## The change in volume per atom and distance to the site's neighbours of point defects in crystals that contain aluminium

Here are 19 point defects in crystals that contain aluminium with their change in volume per atom and distance to the site's neighbours. Every value comes from a PBEsol calculation run in VASP 6.6.1.

```
crystal	crystal structure	defect	change in volume (%)	mean distance to neighbours (Å)
AlAg	Pm	12.5% Zn, +1.5% biaxial strain in the (001) plane	0.046	2.838
Al5Cu	Cmmm	Li-doped, cell of 36 atoms	0.870	2.789
AlSb	zinc blende	25% Pb	8.313	2.938
Al2Cu	I4/mcm	12.5% Pt	1.446	2.573
Al7Co	P2/m	3.57% Ge	0.107	2.847
Al7Cu2Ru5	P4/mmm	7.14% Ge	0.232	2.737
AlPt3	P4/mbm	Ni-doped, cell of 32 atoms	-0.969	2.674
Al4GaB3P8	Cm	6.25% Si	0.137	2.227
TaAl3	I4/mmm	2.08% Zn	-0.042	2.802
Al4CoNiRu2	R-3m	Pd-doped, cell of 32 atoms	0.518	2.565
Al8AsP7	Cm	6.25% Sn	0.815	2.586
AlBSbN	R3m	25% Zn	0.575	2.141
Al4CoNi3	R-3m	Mn-doped, cell of 32 atoms	0.319	2.472
Sr3AlO4F	I4/mcm	Ca-doped, cell of 36 atoms	0.559	2.795
AlP	zinc blende	Ga-doped, cell of 32 atoms	-0.102	2.363
Ti3AlC	Pm-3m	Ge-doped, cell of 40 atoms	-0.347	2.899
Sc3AlN	Pm-3m	Zn-doped, cell of 35 atoms	-0.171	3.081
Al4Sb3As	P-43m	Zn-doped, cell of 32 atoms	-0.454	2.575
Ti4AlSi3	Pm	8.33% Ga	0.636	2.604
```

Knowing the distance to the site's neighbours of a crystal here tells you little about its change in volume per atom. Of all the crystals here, AlSb with 25% Pb has the largest change in volume per atom (8.313 %) and Ni-doped AlPt3 the smallest (-0.969 %).